We have now completed PBEsol calculations in the unnamed plane-wave code for 10 crystals of space group P3m1, and the table below gives the resulting bulk modulus, electron–phonon coupling constant and Young's modulus for each of them.

| crystal | bulk modulus (GPa) | electron–phonon coupling λ | Young's modulus (GPa) |
|---|---|---|---|
| InAuPd2Sn | 128 | 0.52 | 93.5 |
| TiTaCN | 305 | 0.40 | 415.9 |
| Ta2NbVC2 | 250 | 0.17 | 316.4 |
| HfNbN | 226 | 0.22 | 300.2 |
| HfMoPC | 221 | 0.45 | 314.8 |
| TiNb4CN4 | 312 | 0.34 | 467.6 |
| ZrNb2WN4 | 328 | 1.13 | 441.1 |
| Ti2AlAg | 117 | 0.45 | 148.8 |
| V3Ga2WC2 | 201 | 0.30 | 319.6 |
| NiAuSnSb | 108 | 0.35 | 102.3 |

We see no clear relation between the electron–phonon coupling constant and the Young's modulus in this table.